# Crystals of space group P3m1 that contain carbon: band gap and mean nearest-neighbour distance

This exercise uses 7 crystals of space group P3m1 that contain carbon. Their band gap and mean nearest-neighbour distance come from calculations with LDA in CP2K.

<table>
<tr><th>crystal</th><th>band gap (eV)</th><th>mean nearest-neighbour distance (Å)</th></tr>
<tr><td>Ge2SnPb5C4</td><td>0.000</td><td>2.3498</td></tr>
<tr><td>Si4Ge5Pb2C</td><td>0.000</td><td>2.3486</td></tr>
<tr><td>Si4SnPbC4</td><td>0.000</td><td>1.9728</td></tr>
<tr><td>Ge2SnC3</td><td>1.342</td><td>1.9711</td></tr>
<tr><td>Si3PbC4</td><td>0.785</td><td>1.8932</td></tr>
<tr><td>Si3SnC4</td><td>1.280</td><td>1.8888</td></tr>
<tr><td>Si3GeC4</td><td>2.075</td><td>1.8777</td></tr>
</table>

Consider Si3GeC4 2.075 eV, Si3SnC4 1.280 eV, Si3PbC4 0.785 eV. Only one element is replaced, by the next one down the group. The band gap goes down every time. Crystals with a larger band gap mostly have a smaller mean nearest-neighbour distance. Not every pair follows the trend. Take Ge2SnC3 and Si3PbC4, with a band gap of 1.342 eV and 0.785 eV. The mean nearest-neighbour distance values are 1.9711 Å and 1.8932 Å. So the mean nearest-neighbour distance of Ge2SnC3 is larger, against the trend. Split the table in two. The 4 crystals that contain lead have a mean band gap of 0.196 eV. The rest have 1.566 eV.

The band gaps here come from LDA. These are usually smaller than measured band gaps.